The table lists the volume per atom and density of 12 crystals that contain sulfur, calculated with PBE in ABINIT 10.8.3. No calculation is involved in the mean atomic mass, which follows from the composition given by the formula.

\begin{tabular}{lrrr}
\hline
crystal & mean atomic mass (u) & volume per atom (Å³) & density (g/cm³) \\
\hline
NaH6SO6F (R3) & 11.74 & 8.6 & 2.263 \\
LiHS (Pcca) & 13.34 & 16.0 & 1.383 \\
SrLi2Ta2S7 (I4/mmm) & 57.32 & 20.9 & 4.563 \\
TaSnS2 (P6\_3/mmc) & 90.94 & 21.3 & 7.085 \\
MgS (zinc blende) & 28.18 & 23.1 & 2.023 \\
CaS (rock salt) & 36.07 & 23.3 & 2.574 \\
Na2S (antifluorite) & 26.01 & 23.9 & 1.809 \\
Cd4SeS3 (Amm2) & 78.10 & 26.9 & 4.814 \\
SnPbSeS (Pmm2) & 109.24 & 28.3 & 6.416 \\
Hg2SeS (P-4m2) & 128.05 & 28.7 & 7.411 \\
Ba3WS6 (Fm-3m) & 78.82 & 29.3 & 4.466 \\
Sn2Pb2TeSeS2 (Pmm2) & 115.31 & 30.1 & 6.369 \\
\hline
\end{tabular}

With some exceptions, the crystals with higher mean atomic masses are also those with larger volumes per atom. The tendency does not hold for SrLi2Ta2S7 and Na2S. The mean atomic mass of SrLi2Ta2S7, 57.32 u, is higher than that of Na2S, 26.01 u, but its volume per atom, 20.9 Å³, is smaller than the 23.9 Å³ of Na2S. A further case is given by TaSnS2, whose mean atomic mass is 90.94 u and thus higher than that of CaS (36.07 u). Its volume per atom, however, is smaller: 21.3 Å³ for TaSnS2 against 23.3 Å³ for CaS. The mean volume per atom is 28.5 Å³ for the 4 crystals that contain selenium and 20.8 Å³ for all others.